# The maximum atomic spin moment, defect formation energy and maximum gap near the Fermi level of point defects in crystals that contain lutetium

Here we turn to 10 point defects in crystals that contain lutetium. Their maximum atomic spin moment, defect formation energy and maximum gap near the Fermi level, as calculated with r2SCAN in VASP, are listed in the table that follows.

| crystal | crystal structure | defect | max. spin moment of an atom (μB) | defect formation energy (eV) | max. gap near the Fermi level (eV) |
|---|---|---|---|---|---|
| LuScTa2O8 | C2 | Ta vacancy (site 1 of 2), cell of 23 atoms | 1.06 | 17.68 | 2.72 |
| LuTaO4 | P2/c | Ta vacancy, cell of 23 atoms | 0.96 | 17.86 | 2.54 |
| LuYTa2O8 | C2 | H interstitial, cell of 25 atoms | 0.47 | 2.24 | 3.68 |
| LuNbO4 | P2/c | Lu vacancy, cell of 23 atoms | 0.45 | 15.18 | 2.55 |
| LuVO4 | I4_1/amd | Lu vacancy, cell of 35 atoms | 0.38 | 16.65 | 2.87 |
| RbLuO2 | R-3m | Lu vacancy, cell of 27 atoms | 0.32 | 13.14 | 4.25 |
| LuScB2O6 | R-3 | Lu vacancy, cell of 39 atoms | 0.30 | 15.57 | 4.49 |
| LuAsO4 | I4_1/amd | Lu vacancy, cell of 47 atoms | 0.27 | 17.40 | 4.38 |
| Lu3GaO6 | R-3 | Ga vacancy (site 2 of 2), cell of 39 atoms | 0.25 | 9.95 | 4.32 |
| LuYCl6 | P-6 | Cl vacancy (next to 8 Cl, 2 Lu and 1 Y), cell of 23 atoms | 0.20 | 4.27 | 3.56 |

Of the crystals in the table, the Lu vacancy in LuScB2O6 has the largest maximum gap near the Fermi level, 4.49 eV, and the Ta vacancy in LuTaO4 the smallest, 2.54 eV. In most cases, a crystal with a larger maximum gap near the Fermi level has a smaller maximum atomic spin moment, though this should be read as a tendency rather than a strict rule. The Lu vacancy in LuScB2O6 is one case that doesn't fit. Its maximum gap near the Fermi level of 4.49 eV is larger than the 3.56 eV of the Cl vacancy in LuYCl6. Its maximum atomic spin moment of 0.30 μB is larger than the 0.20 μB of the Cl vacancy in LuYCl6. A further exception appears when we compare the H interstitial in LuYTa2O8 with the Lu vacancy in LuVO4. Although the H interstitial in LuYTa2O8 has a larger maximum gap near the Fermi level than the Lu vacancy in LuVO4, 3.68 eV as opposed to 2.87 eV, its maximum atomic spin moment is larger, at 0.47 μB compared with 0.38 μB. If we separate out the 3 crystals that contain tantalum, their mean maximum gap near the Fermi level comes to 2.98 eV, compared with 3.77 eV for the others. We treat the defects as neutral, with energies that refer to exchanging atoms with the pure elements.